The mean nearest-neighbour distance, band gap and density of 15 crystals that contain oxygen in this table come from r2SCAN calculations in VASP. The mean atomic mass is not a calculated result. It follows from the formula.

```
crystal	structure	mean nearest-neighbour distance (Å)	band gap (eV)	mean atomic mass (u)	density (g/cm³)
FeRuBi2O6	R3	2.08	0.0	67.09	8.9
Ag6AsPO6	R3	1.95	1.7	60.65	7.3
Sr4WMoO8	Cmmm	2.12	0.0	54.16	6.3
Ba2YNbO6	Fm-3m	2.22	3.5	55.25	6.1
SrNiO2	P4/mmm	2.09	0.0	44.58	5.7
ZnSn2O3	Cmm2	2.07	1.0	58.47	5.5
Y2AlCu3O6	C2/m	1.91	2.6	40.95	5.1
TaNb2BiO10	Amm2	1.89	1.8	52.55	4.9
Rb2PbSeSO6	R-3m	1.96	3.7	53.20	4.8
Be3CdO4	I-42m	1.74	3.6	25.43	4.8
Ca2SbPO6	Fm-3m	1.97	2.3	32.89	4.6
NaIO4	I4_1/a	1.90	2.7	35.65	4.3
Cs2K3CuTeO2	P-4m2	2.59	1.1	67.36	3.4
NaO	P4/mmm	2.24	0.0	19.49	3.2
Na2ScPCO7	P2_1/m	1.61	5.0	20.49	2.6
```

Crystals with a larger band gap mostly have a smaller mean nearest-neighbour distance. An exception: Ba2YNbO6 has a larger band gap than Ag6AsPO6 (3.5 eV against 1.7 eV), while its mean nearest-neighbour distance is larger (2.22 Å against 1.95 Å).